### Band gap, surface energy relative to the bulk and H2 and electron affinity computed for films with (100) faces that contain tin

Below are band gap, surface energy relative to the bulk and H2 and electron affinity of 9 films with (100) faces that contain tin. All values were calculated in GPAW 26.7.0 with PBEsol.

```
crystal        crystal structure             film  band gap (eV)  surface energy against bulk and H2 (J/m²)  electron affinity (eV)
Si5Sn(100)                 I-4m2  5.9 Å, H-capped          0.973                                      0.193                   3.573
Si3Sn(100)                Pmn2_1  6.0 Å, H-capped          1.342                                      0.207                   3.432
SiGeSn(100)                 Imm2  8.2 Å, H-capped          0.874                                      0.240                   3.590
Si3GeSn2(100)              I-4m2  4.1 Å, H-capped          1.362                                      0.268                   3.495
Si2Ge3Sn(100)              I-4m2  6.1 Å, H-capped          0.989                                      0.290                   3.472
SiGe4Sn(100)                Imm2  4.1 Å, H-capped          1.459                                      0.325                   3.393
SiGe3Sn2(100)               Imm2  4.2 Å, H-capped          1.102                                      0.339                   3.680
GeSn(100)                   Pmna  8.6 Å, H-capped          0.598                                      0.356                   3.890
Ge2Sn(100)                  C2/m  6.3 Å, H-capped          0.803                                      0.441                   3.841
```

SiGe4Sn(100) has the largest band gap (1.459 eV), GeSn(100) the smallest band gap (0.598 eV). A larger band gap tends to go with a smaller electron affinity, with some exceptions. Compared with Si5Sn(100), SiGe3Sn2(100) has the larger band gap (1.102 eV against 0.973 eV), yet its electron affinity of 3.680 eV is larger than the 3.573 eV of Si5Sn(100).